Films with (111) faces: work function and density of states near the Fermi level

For 8 films with (111) faces, the table gives the work function and density of states near the Fermi level as calculated with vdW-DF-cx using SIESTA 5.4.2. Before these calculations, the structures had been relaxed with PBEsol.

```
crystal         crystal structure                    film  work function (eV)  DOS within 0.2 eV of the Fermi level (states/eV per atom)
FePt3(111)             Cu3Au type                   6.7 Å                5.50                                                       1.03
TiPt3(111)                      –  9 Å, Pt at the surface                5.31                                                       0.51
Ti2Pt3Ir3(111)                  –  9 Å, Ir at the surface                5.12                                                       0.86
CuRu3(111)             Cu3Au type                   4.3 Å                5.07                                                       1.43
Ti2Pd3Pt3(111)                  –  9 Å, Pd at the surface                4.98                                                       0.65
NbCo3(111)             Cu3Au type                   8.3 Å                4.59                                                       1.63
Ti2Ni3Pt3(111)                  –  9 Å, Ni at the surface                4.42                                                       0.68
TiAl2(111)               fluorite                  17.8 Å                4.24                                                       0.84
```

No clear link between the work function and the density of states near the Fermi level appears in these data. For the 5 crystals that contain titanium, the mean density of states near the Fermi level comes to 0.71 states/eV per atom. For the others it comes to 1.36 states/eV per atom. The work function hardly separates Ti2Pt3Ir3(111) from CuRu3(111) (5.12 eV against 5.07 eV), while the density of states near the Fermi level does (0.86 states/eV per atom against 1.43 states/eV per atom). At 1.63 states/eV per atom, the density of states near the Fermi level of NbCo3(111) is the highest in the table. That of TiPt3(111), at 0.51 states/eV per atom, is the lowest.